**Crystals of space group C2: Debye temperature, minimum optical phonon frequency, Poisson's ratio and density**

The table below lists the Debye temperature, minimum optical phonon frequency, Poisson's ratio and density of 7 crystals of space group C2, calculated with PET-MAD-S 1.6 in UPET.

```
crystal,elastic Debye temperature (K),min. optical phonon at Γ (cm⁻¹),Poisson's ratio,density (g/cm³)
Cd2Pb2Sb3P,163,37.7,0.329,6.4
Hf3Ge3N8,380,58.2,0.329,8.3
Cd2Sn2AsP3,255,56.4,0.310,5.0
Mg10TlCd,272,50.7,0.299,3.5
Cd2Ge2AsP3,306,60.8,0.290,4.8
Cd2Si2AsP3,354,63.6,0.281,4.3
Al5Sb2AsN2,410,100.6,0.279,4.3
```

There is a clear tendency in the table. Crystals whose minimum optical phonon frequency is higher usually have a Poisson's ratio that is lower. Not every pair follows this. For Hf3Ge3N8 and Mg10TlCd the minimum optical phonon frequency is 58.2 cm⁻¹ and 50.7 cm⁻¹, and the Poisson's ratio is 0.329 and 0.299, so Hf3Ge3N8 has the higher minimum optical phonon frequency but the higher Poisson's ratio. A series in which one element moves down its group shows the Poisson's ratio increasing at every step: Cd2Si2AsP3 0.281, Cd2Ge2AsP3 0.290, Cd2Sn2AsP3 0.310.